For each of 14 crystals of two elements, the table records the longitudinal speed of sound and minimum optical phonon frequency as calculated with EAM in LAMMPS.

```
crystal  structure  longitudinal speed of sound (km/s)  min. optical phonon at Γ (cm⁻¹)
Ti2Mo5        C2/m                                 6.2                            133.8
TiMo3         P2/m                                 6.2                            139.4
AgMo3         P2/m                                 5.5                             89.0
W6Mo          C2/m                                 5.3                             94.3
Co5Pd2        C2/m                                 5.1                             94.3
Ni5Pd2        Immm                                 4.8                             67.7
FePd     NiAs type                                 4.7                             57.3
TaW3      P4_2/mmc                                 4.7                             99.1
Ni3Pd5        Cmm2                                 4.6                             78.2
Ag2Pd7       P-31m                                 4.4                             68.5
Fe7Cu        Fm-3m                                 4.3                             92.2
CoPt          Pmma                                 4.2                             80.8
NiAg3         Cmmm                                 4.1                             58.1
Cu4Pt         R-3m                                 4.0                             47.2
```

- The 4 crystals that contain molybdenum have a mean longitudinal speed of sound of 5.8 km/s, against 4.5 km/s for the others.
- There is a general tendency for the longitudinal speed of sound to be higher in crystals with a higher minimum optical phonon frequency.
- One exception is Fe7Cu: its minimum optical phonon frequency of 92.2 cm⁻¹ is higher than the 67.7 cm⁻¹ of Ni5Pd2, but its longitudinal speed of sound, 4.3 km/s, is lower than that of Ni5Pd2, 4.8 km/s.